The following table brings together 12 films that contain zinc, with mean nearest-neighbour distance and surface energy for each, as calculated with PET-OMAD-S in the program UPET 0.3.1.

```
crystal,crystal structure,film,mean nearest-neighbour distance (Å),surface energy (J/m²)
ZnGeN2(11-20),R3m,4.8 Å,1.8243,1.42
ZnSb2O6(100),P4_2/mnm,7.0 Å,1.9615,1.16
Mg5ZnO6(100),C2/m,6.3 Å,2.0968,0.96
VZn2BAs4(100),I-4,13.4 Å,2.2165,0.96
ZnS(11-20),wurtzite,7.6 Å,2.2625,0.45
ZnCd2Se2S(010),Cm,6.3 Å,2.4011,0.40
Zn2SeS(11-20),P3m1,9.9 Å,2.3125,0.38
ZnCd3Se2S2(010),Cm,8.3 Å,2.4199,0.33
Zn2CdHgS4(11-20),P3m1,9.8 Å,2.3388,0.30
ZnHgSe2(10-10),P6_3mc,3.7 Å,2.4173,0.23
ZnCdTe2(11-20),P3m1,13.3 Å,2.6547,0.22
ZnTl2GeSe4(100),I-42m,11.9 Å,2.5995,0.18
```

As a rule, crystals with a larger mean nearest-neighbour distance here have a lower surface energy, though the pattern is not without exceptions. The comparison between ZnCd2Se2S(010) and Zn2SeS(11-20) breaks the pattern. The mean nearest-neighbour distance is 2.4011 Å for ZnCd2Se2S(010) and 2.3125 Å for Zn2SeS(11-20), but the surface energy of ZnCd2Se2S(010), 0.40 J/m², is higher than the 0.38 J/m² found for Zn2SeS(11-20). Taken as a group, the 5 crystals that contain selenium reach an average surface energy of 0.30 J/m², whereas the rest average 0.78 J/m².